This table gives 9 crystals that contain aluminium and their electron–phonon coupling constant and formation energy. All values come from PBEsol calculations run in the unnamed code.

```
crystal   structure  electron–phonon coupling λ  formation energy (eV/atom)
Al7Ag         Fm-3m                       0.423                     -0.0076
Al3Co2Ag     P4/mmm                       0.193                     -0.4390
TiAl5          R-3c                       0.419                     -0.2116
AlRu5         P-62m                       0.848                     -0.0362
TiAl           Pnma                       0.361                     -0.3905
TiTaAlMo       P4mm                       0.261                     -0.2780
Li2ZnAl       F-43m                       0.302                     -0.2215
AlCuIrRu       P3m1                       0.392                     -0.0743
HfAl3        I4/mmm                       0.203                     -0.4047
```

Most crystals with a larger electron–phonon coupling constant also show a higher formation energy. TiAl5 and AlCuIrRu are an exception. TiAl5 has the larger electron–phonon coupling constant (0.419 against 0.392). Yet its formation energy is lower, at -0.2116 eV/atom against -0.0743 eV/atom. Al7Ag and TiAl5 have nearly the same electron–phonon coupling constant, 0.423 and 0.419. Their formation energy differs clearly, at -0.0076 eV/atom and -0.2116 eV/atom.